Given below: distance to the site's neighbours, maximum gap near the Fermi level and change in volume per atom of 13 point defects in crystals that contain aluminium. All values were calculated with r2SCAN, using VASP.

```json
[
  {"crystal": "Al5InN6", "crystal structure": "P3m1", "defect": "Si-doped, cell of 48 atoms", "mean distance to neighbours (Å)": 2.24, "max. gap near the Fermi level (eV)": 0.4, "change in volume (%)": 3.774},
  {"crystal": "AlGa2InP4", "crystal structure": "Cm", "defect": "12.5% Ge", "mean distance to neighbours (Å)": 2.43, "max. gap near the Fermi level (eV)": 0.7, "change in volume (%)": 0.401},
  {"crystal": "GaAlAs2", "crystal structure": "R3m", "defect": "Ge-doped, cell of 28 atoms", "mean distance to neighbours (Å)": 2.51, "max. gap near the Fermi level (eV)": 1.0, "change in volume (%)": 1.090},
  {"crystal": "Al4As3P", "crystal structure": "Pmm2", "defect": "6.25% Pb", "mean distance to neighbours (Å)": 2.75, "max. gap near the Fermi level (eV)": 1.0, "change in volume (%)": 2.531},
  {"crystal": "Al5InAs6", "crystal structure": "Cm", "defect": "Si-doped, cell of 24 atoms", "mean distance to neighbours (Å)": 2.43, "max. gap near the Fermi level (eV)": 1.1, "change in volume (%)": -0.200},
  {"crystal": "Al3Ga2As5", "crystal structure": "R3m", "defect": "Zn-doped, cell of 30 atoms", "mean distance to neighbours (Å)": 2.45, "max. gap near the Fermi level (eV)": 1.3, "change in volume (%)": -0.182},
  {"crystal": "AlGaIn2O6", "crystal structure": "P-6m2", "defect": "16.7% F", "mean distance to neighbours (Å)": 1.97, "max. gap near the Fermi level (eV)": 1.5, "change in volume (%)": 6.596},
  {"crystal": "Sc2AlInN4", "crystal structure": "Cm", "defect": "25% Hf", "mean distance to neighbours (Å)": 2.23, "max. gap near the Fermi level (eV)": 1.6, "change in volume (%)": 0.366},
  {"crystal": "Al4AsP3", "crystal structure": "Pm", "defect": "25% Zn", "mean distance to neighbours (Å)": 2.39, "max. gap near the Fermi level (eV)": 1.8, "change in volume (%)": -0.650},
  {"crystal": "Al2GaInO6", "crystal structure": "R3", "defect": "Mo-doped, cell of 40 atoms", "mean distance to neighbours (Å)": 2.10, "max. gap near the Fermi level (eV)": 2.5, "change in volume (%)": 2.937},
  {"crystal": "AlGa5N6", "crystal structure": "P31m", "defect": "16.7% C", "mean distance to neighbours (Å)": 1.96, "max. gap near the Fermi level (eV)": 2.6, "change in volume (%)": 2.216},
  {"crystal": "GaAlN2", "crystal structure": "P3m1", "defect": "Si-doped, cell of 36 atoms", "mean distance to neighbours (Å)": 1.77, "max. gap near the Fermi level (eV)": 3.4, "change in volume (%)": -0.025},
  {"crystal": "AlN", "crystal structure": "zinc blende", "defect": "12.5% Ge", "mean distance to neighbours (Å)": 1.92, "max. gap near the Fermi level (eV)": 3.8, "change in volume (%)": 1.378}
]
```

The largest distance to the site's neighbours belongs to Al4As3P with 6.25% Pb, at 2.75 Å. The smallest belongs to Si-doped GaAlN2, at 1.77 Å. In most cases, the crystal with the larger distance to the site's neighbours has the smaller maximum gap near the Fermi level.

This does not hold for Zn-doped Al3Ga2As5 and Si-doped Al5InN6. The distance to the site's neighbours of Zn-doped Al3Ga2As5, 2.45 Å, exceeds the 2.24 Å of Si-doped Al5InN6, but the maximum gap near the Fermi level of Zn-doped Al3Ga2As5 is larger: 1.3 eV against 0.4 eV. Of the crystals, 5 contain arsenic. Their mean distance to the site's neighbours is 2.51 Å, against 2.08 Å for the others.